We look at 9 crystals of four elements in this table. The columns hold the degree of spin polarisation near the Fermi level, density of states near the Fermi level and maximum atomic spin moment. Every value was calculated with GPAW 26.7.0 using PBE. A note on structures. These were relaxed with rev-vdW-DF2 before the calculations here.

```
crystal	structure	degree of spin polarisation (%)	DOS within 0.2 eV of the Fermi level (states/eV per atom)	max. spin moment of an atom (μB)
CuGe2SnO5	P3m1	28.60	0.2	0.1
VWTe2Se2	P-6m2	13.74	0.4	0.7
VWTe2S2	P-6m2	35.88	0.4	0.7
PtReSnS6	P3m1	71.54	0.3	0.7
VWTe3Se	P3m1	44.14	0.3	0.8
NbFeSe2S2	P2/m	58.44	0.5	0.8
Cr2TeI2O	Pmm2	89.40	0.5	3.1
Cr2TeBr2O	Pmm2	89.41	0.6	3.3
FeCuSO	P4/nmm	6.45	1.0	3.4
```

For FeCuSO the density of states near the Fermi level is 1.0 states/eV per atom. No crystal in the table goes above that. For CuGe2SnO5 it is 0.2 states/eV per atom, and none goes below. A rough rule holds in this set. A larger maximum atomic spin moment tends to come with a higher density of states near the Fermi level. Treat it as a tendency only. Not every pair follows the trend. For VWTe3Se the maximum atomic spin moment is 0.8 μB and the density of states near the Fermi level is 0.3 states/eV per atom. For VWTe2Se2 they are 0.7 μB and 0.4 states/eV per atom. So VWTe3Se has the larger maximum atomic spin moment, but its density of states near the Fermi level is lower.

Some of these crystals exist only on paper. Calculations like these do not settle whether they can be made.